Crystals of four elements and their minimum direct gaps

The calculations cover 6 crystals of four elements. They were run with PBEsol+D3(BJ) in SIESTA. The table collects the resulting minimum direct gaps. Before these calculations, all structures had been relaxed with r2SCAN. The mean atomic mass follows from the formula, not from the calculations.

| crystal | structure | mean atomic mass (u) | minimum direct gap (eV) |
|---|---|---|---|
| AlIn2BP4 | Cm | 48.92 | 0.26 |
| AlIn2BN4 | Cm | 40.43 | 0.82 |
| BaCdSbF | P4/nmm | 97.62 | 0.35 |
| BaCdAsF | P4/nmm | 85.92 | 1.05 |
| AlGaIn4N6 | P3 | 53.34 | 0.51 |
| BaCdPF | P4/nmm | 74.93 | 1.12 |

There is no clear tendency linking the mean atomic mass to the minimum direct gap here. In BaCdPF 1.12 eV, BaCdAsF 1.05 eV, BaCdSbF 0.35 eV, one element moves down its group. At each step the minimum direct gap decreases.